### A comparison of point defects in crystals that contain copper by distance to the site's neighbours and density of states near the Fermi level

My calculations with r2SCAN in VASP 6.6.1 gave the distance to the site's neighbours and density of states near the Fermi level of the 9 point defects in crystals that contain copper shown in the table.

```
crystal	crystal structure	defect	mean distance to neighbours (Å)	DOS within 0.4 eV of the Fermi level (states/eV per atom)
Ga2Cu	P4/mmm	12.5% Si	2.633	0.26
MgAl2Cu	Cmcm	25% Au	2.669	0.26
Cu2Sb	P4/nmm	12.5% Sn	2.755	0.28
Cu3Ag	C2/m	5.56% Pd	2.665	0.29
Al2Cu	I4/mcm	12.5% Pt	2.570	0.34
Cu5AuSn6	P-3m1	16.7% Sb	2.777	0.34
ScInCu2	Heusler	Cd-doped, cell of 32 atoms	2.750	0.37
Nb2AlCu	Pmmm	25% Ga, −0.5% biaxial strain in the (001) plane	2.826	0.57
Co2NiCu	Pmm2	25% Pt	2.544	0.88
```

For these crystals, knowing the distance to the site's neighbours does not tell me much about the density of states near the Fermi level.